Crystals of space group P3m1: formation energy and Fermi velocity

For 9 crystals of space group P3m1, the table gives formation energy and Fermi velocity. The values come from LDA calculations run in GPAW.

```
crystal   formation energy (eV/atom)  mean Fermi velocity (×10⁵ m/s)
NbBiCl                       -0.6025                             4.2
GaBSbAs                       0.2378                             8.5
HfTaC                        -0.6347                             3.1
AlBBiAs                       0.2922                             8.8
WMoB                         -0.1843                             5.8
CoCuAuSn                      0.1464                             3.5
WMoSiC                       -0.1187                             4.5
HfMoPC                       -0.5611                             3.3
CoCuSnBi                     -0.0013                             5.2
```

Crystals with a higher Fermi velocity mostly have a higher formation energy as well. The trend does not hold for WMoB and CoCuAuSn. Although the Fermi velocity of WMoB is higher (5.8 ×10⁵ m/s versus 3.5 ×10⁵ m/s), its formation energy is lower (-0.1843 eV/atom versus 0.1464 eV/atom). Averaged over the 3 crystals that contain boron, the Fermi velocity is 7.7 ×10⁵ m/s. The remaining crystals average 4.0 ×10⁵ m/s. Of all entries, AlBBiAs has the highest Fermi velocity (8.8 ×10⁵ m/s) and HfTaC the lowest (3.1 ×10⁵ m/s).